## Results for crystals of space group Amm2: volume per atom, formation energy and density of states near the Fermi level

For 16 crystals of space group Amm2, the volume per atom, formation energy and density of states near the Fermi level were calculated with LDA, using the unnamed code, and are summarised in the table. The mean atomic mass is not a result of the calculations but follows from the formula.

```
crystal      volume per atom (Å³)  formation energy (eV/atom)  DOS within 0.2 eV of the Fermi level (states/eV per atom)  mean atomic mass (u)
ScV2CoH6                      7.0                      −0.349                                                       0.50                 21.18
V2InCoH6                      7.3                      −0.060                                                       0.45                 28.17
YV2CoH6                       7.6                      −0.307                                                       0.50                 25.58
YTi2CoH6                      8.2                      −0.479                                                       0.47                 24.96
Ta3V2N5                       9.6                      −1.499                                                       0.12                 71.48
Ta3Nb2N5                     10.5                      −1.541                                                       0.08                 79.87
Hf2Ta3N5                     10.8                      −1.588                                                       0.44                 96.99
SrTaNb2O6                    12.2                      −2.656                                                       0.33                 55.04
BaTaNb2O6                    12.6                      −2.643                                                       0.33                 60.01
TiAl4Mo                      14.8                      −0.315                                                       0.62                 41.96
TiAl4W                       14.8                      −0.230                                                       0.60                 56.61
TiTaAl4                      15.2                      −0.356                                                       0.41                 56.12
TiNbAl4                      15.3                      −0.411                                                       0.41                 41.45
In2Cu3Au3                    15.6                      −0.055                                                       0.33                126.40
Cu3Au3Bi2                    17.8                       0.101                                                       0.36                149.94
CaGeSnPb5O2                  23.1                      −0.622                                                       0.29                129.94
```

A general tendency is seen: as the mean atomic mass becomes higher, the volume per atom mostly becomes larger too. One departure from this is found for Ta3Nb2N5 compared with TiNbAl4. The mean atomic mass is higher for Ta3Nb2N5 (79.87 u against 41.45 u), but the volume per atom is smaller (10.5 Å³ against 15.3 Å³). For Ta3V2N5, a higher mean atomic mass is obtained than for TiAl4Mo (71.48 u against 41.96 u). Even so, the volume per atom of Ta3V2N5 (9.6 Å³) is smaller than that of TiAl4Mo (14.8 Å³), so this pair runs counter to the tendency as well. If the table is divided, the 4 crystals that contain hydrogen give a mean volume per atom of 7.5 Å³, and the others give 14.4 Å³.